### Calculated formation energy, volume per atom and elastic constant C13, crystals that contain lithium

The table lists formation energy, volume per atom and elastic constant C13 for 6 crystals that contain lithium. We compute all values with PBE+D3(BJ) in GPAW 26.7.0.

```
crystal,structure,formation energy (eV/atom),volume per atom (Å³),C13 (GPa)
LiAlI4,P-4m2,-0.8922,33.25,23.5
BaLiBi,P-62m,-0.8252,32.52,21.6
Li5GaTeN2,P4/mmm,-0.4757,15.13,23.1
LiBeP,P4/nmm,-0.6280,12.31,26.9
Li2Be2SeC,P4mm,-0.3459,10.70,27.4
Li2Be2CS,P4mm,-0.5009,9.86,31.0
```

The table shows the elastic constant C13 mostly running against the volume per atom: larger volume per atom, lower elastic constant C13. LiAlI4 and BaLiBi do not fit the tendency. With the larger volume per atom (33.25 Å³ against 32.52 Å³), LiAlI4 still has the higher elastic constant C13 (23.5 GPa against 21.6 GPa). The 3 crystals that contain beryllium have a mean elastic constant C13 of 28.4 GPa. The others average 22.7 GPa.